All values below are calculated results, not measurements: minimum direct gap and shear modulus of 9 crystals that contain magnesium, obtained with rev-vdW-DF2 using VASP 6.6.1.

```
crystal      structure  minimum direct gap (eV)  shear modulus (GPa)
MgI2         CdI2 type                     3.56                   10
Mg3ICl5           P31m                     4.61                   11
MgCl2        CdI2 type                     5.39                   13
MgCl2             R-3m                     5.41                   14
Mg2In2Te2S3      P-3m1                     1.26                   17
Mg2Ga2Te2S3      P-3m1                     1.77                   22
MgC2            rutile                     2.87                   27
MgSe2             Pa-3                     1.73                   31
MgPb2S3          P-3m1                     0.85                   32
```

The shear modulus of MgPb2S3 is the highest in the set (32 GPa), and that of MgI2 is the lowest (10 GPa). Crystals with a higher shear modulus tend to have a smaller minimum direct gap, though not without exceptions. The tendency breaks for MgCl2 (R-3m) and MgI2. Although the shear modulus of MgCl2 (R-3m) (14 GPa) is higher than that of MgI2 (10 GPa), the minimum direct gap of MgCl2 (R-3m) (5.41 eV) is larger than that of MgI2 (3.56 eV). A further exception is MgC2 against Mg2In2Te2S3. MgC2 has 27 GPa for shear modulus and Mg2In2Te2S3 has 17 GPa, so MgC2 has the higher shear modulus, while the minimum direct gap of MgC2 (2.87 eV) is larger than that of Mg2In2Te2S3 (1.26 eV).